### Data on Debye temperature and Poisson's ratio for crystals of space group Cm that contain carbon

The table lists Debye temperature and Poisson's ratio for 13 crystals of space group Cm that contain carbon, calculated with MACE-MPA-0 in MACE. Some of these crystals exist only on paper, and calculations of this kind do not show which of them can be made.

<table>
<tr><th>crystal</th><th>elastic Debye temperature (K)</th><th>Poisson's ratio</th></tr>
<tr><td>Ta3W3C5</td><td>442</td><td>0.2883</td></tr>
<tr><td>ZrCrCN</td><td>597</td><td>0.2833</td></tr>
<tr><td>Si10GeC</td><td>501</td><td>0.2621</td></tr>
<tr><td>HfCrCN</td><td>520</td><td>0.2798</td></tr>
<tr><td>Si5GeSnC3</td><td>444</td><td>0.3303</td></tr>
<tr><td>TaSi3Ge2C2</td><td>369</td><td>0.3176</td></tr>
<tr><td>Si7Ge3SnC5</td><td>430</td><td>0.3400</td></tr>
<tr><td>Si5GeSn2C2</td><td>376</td><td>0.3079</td></tr>
<tr><td>TiCrCN</td><td>751</td><td>0.2606</td></tr>
<tr><td>Ta7WSi2C6</td><td>400</td><td>0.3320</td></tr>
<tr><td>Zr2HfMoC2N2</td><td>484</td><td>0.2924</td></tr>
<tr><td>Ta4Nb2C3</td><td>406</td><td>0.3287</td></tr>
<tr><td>Si5SnC2</td><td>485</td><td>0.2819</td></tr>
</table>

Of all entries, Si7Ge3SnC5 has the highest Poisson's ratio, 0.3400, and TiCrCN the lowest Poisson's ratio, 0.2606. The table shows a tendency for the Debye temperature to be lower in crystals whose Poisson's ratio is higher.

Against the trend, Si7Ge3SnC5, although its Poisson's ratio (0.3400) is higher than that of TaSi3Ge2C2 (0.3176), has a Debye temperature of 430 K, which is higher than the 369 K of TaSi3Ge2C2. Along the series TiCrCN 0.2606, ZrCrCN 0.2833, HfCrCN 0.2798, the Poisson's ratio does not change monotonically down the group. For the 3 entries that contain chromium, the mean Poisson's ratio is 0.2746, compared with 0.3081 for all other entries.